The substitution energy and maximum atomic spin moment of 13 indium-doped crystals were computed at the r2SCAN+rVV10 level with the unnamed plane-wave code. The table below gives the results.

| crystal | crystal structure | defect | substitution energy (eV) | max. spin moment of an atom (μB) |
|---|---|---|---|---|
| ZnSiN2 | Pna2_1 | In-doped, cell of 32 atoms | 6.024 | 0.15 |
| Sr2SnO4 | Cmce | In-doped, cell of 28 atoms | 2.685 | 0.23 |
| Mg2SiO4 | P-3m1 | In-doped, cell of 42 atoms | 7.738 | 0.22 |
| SrLu2O4 | Cmcm | In-doped, cell of 28 atoms | 4.845 | 0.19 |
| Pb6Te2Se3S | P3m1 | In-doped, cell of 36 atoms | 0.624 | 0.21 |
| BaLa2PdO5 | P4/mbm | In-doped, cell of 36 atoms | 0.905 | 0.67 |
| MgCrF6 | R-3 | In-doped, cell of 32 atoms | 2.722 | 1.50 |
| TiZnO3 | R3c | In-doped, cell of 40 atoms | 1.190 | 0.13 |
| PbO2 | Pbcn | In-doped, cell of 24 atoms | -0.179 | 0.46 |
| Ti3PbO7 | P2_1/m | In-doped, cell of 44 atoms | 0.686 | 0.13 |
| MoO3 | P2_1/m | In-doped, cell of 32 atoms | 7.368 | 1.52 |
| V2AuPdS4 | P-3m1 | In-doped, cell of 32 atoms | 4.144 | 1.03 |
| SrSnB2O6 | R-3 | In-doped, cell of 40 atoms | 2.483 | 0.06 |

No clear relation between the maximum atomic spin moment and the substitution energy appeared in this table. With an almost equal maximum atomic spin moment, at 1.50 μB and 1.52 μB, In-doped MgCrF6 and In-doped MoO3 still differed in the substitution energy, at 2.722 eV and 7.368 eV. Averaged over the 3 crystals that contain lead, the substitution energy was 0.377 eV, against 4.010 eV for the rest. The defect energies assumed neutral defects and exchange of atoms with the pure elements.